### Table of minimum direct gap and surface energy for films with (11-20) faces

Values of minimum direct gap and surface energy for 12 films with (11-20) faces follow. They were calculated with PBEsol in VASP.

\begin{tabular}{lrrrr}
\hline
crystal & crystal structure & film & minimum direct gap (eV) & surface energy (J/m²) \\
\hline
Hf2AgN3(11-20) & R-3m & 6.5 Å & 1.7 & 1.8 \\
BeO(11-20) & wurtzite & 13.5 Å & 6.1 & 1.6 \\
ZnSiN2(11-20) & R3m & 4.6 Å & 1.4 & 1.5 \\
YCuO2(11-20) & R-3m & 5.3 Å & 1.9 & 1.1 \\
Mg2ZnCdO4(11-20) & P3m1 & 5.0 Å & 1.8 & 1.1 \\
SiGe5C2(11-20) & P3m1 & 7.2 Å & 0.4 & 0.7 \\
LiSbTe2(11-20) & P-3m1 & 8.5 Å & 0.6 & 0.4 \\
GaCuTeS(11-20) & R3m & 6.0 Å & 0.3 & 0.3 \\
LiAgCl2(11-20) & R-3m & 5.6 Å & 2.3 & 0.3 \\
InAgS2(11-20) & P3m1 & 4.1 Å & 2.2 & 0.2 \\
Zn2Hg3Te4Se(11-20) & R3m & 4.4 Å & 1.7 & 0.1 \\
Cs2NaBr3(11-20) & P-3m1 & 4.7 Å & 4.1 & 0.1 \\
\hline
\end{tabular}

BeO(11-20) has the largest minimum direct gap (6.1 eV), GaCuTeS(11-20) the smallest minimum direct gap (0.3 eV). The minimum direct gap does not follow the surface energy in any clear way here. The 3 crystals that contain oxygen have a mean minimum direct gap of 3.3 eV, the others one of 1.6 eV.